# Density and volume per atom across crystals that contain germanium

Below are 12 crystals that contain germanium. The density and volume per atom shown for them are PBE results from SIESTA. The mean atomic mass needs no calculation of this kind. You can read it off the formula.

| crystal | structure | density (g/cm³) | volume per atom (Å³) | mean atomic mass (u) |
|---|---|---|---|---|
| Si2GeN4 | I-42d | 4.2 | 10.5 | 26.4 |
| HfGeO4 | P-4m2 | 7.9 | 11.0 | 52.5 |
| Pd4Si3Ge | Cmc2_1 | 7.7 | 15.6 | 72.8 |
| Ca4MgGe4Pb3 | P-43m | 5.1 | 30.0 | 91.4 |
| SiGeSn2N4 | Pma2 | 5.9 | 13.9 | 49.3 |
| Ru2Ge3 | P-4c2 | 8.8 | 15.9 | 84.0 |
| Ti2Pt2SiGe | P-4m2 | 9.2 | 17.6 | 97.8 |
| TiTaGe4 | F222 | 8.7 | 16.5 | 86.6 |
| Ti3Pd2PtGe3 | Amm2 | 8.8 | 16.0 | 85.5 |
| CdRh2Ge3 | Fmm2 | 8.6 | 17.2 | 89.4 |
| TaWSi2Ge2 | Cm | 10.3 | 15.2 | 94.4 |
| PtGe | NiAs type | 12.5 | 17.8 | 133.9 |

Now compare the volume per atom with the mean atomic mass. Crystals whose volume per atom is larger mostly have a higher mean atomic mass too. This is a tendency, not a strict rule. Compare TiTaGe4 with TaWSi2Ge2. The volume per atom is 16.5 Å³ for TiTaGe4 and 15.2 Å³ for TaWSi2Ge2. The mean atomic mass is 86.6 u for TiTaGe4 and 94.4 u for TaWSi2Ge2. So here the trend breaks, since the mean atomic mass of TiTaGe4 is lower. Likewise for Ca4MgGe4Pb3 compared with Ti2Pt2SiGe. The larger volume per atom belongs to Ca4MgGe4Pb3, with 30.0 Å³ against 17.6 Å³. Its mean atomic mass should then follow the tendency. Instead it is lower, with 91.4 u against 97.8 u for Ti2Pt2SiGe. Ca4MgGe4Pb3 has the largest volume per atom here, 30.0 Å³. Si2GeN4 has the smallest, 10.5 Å³.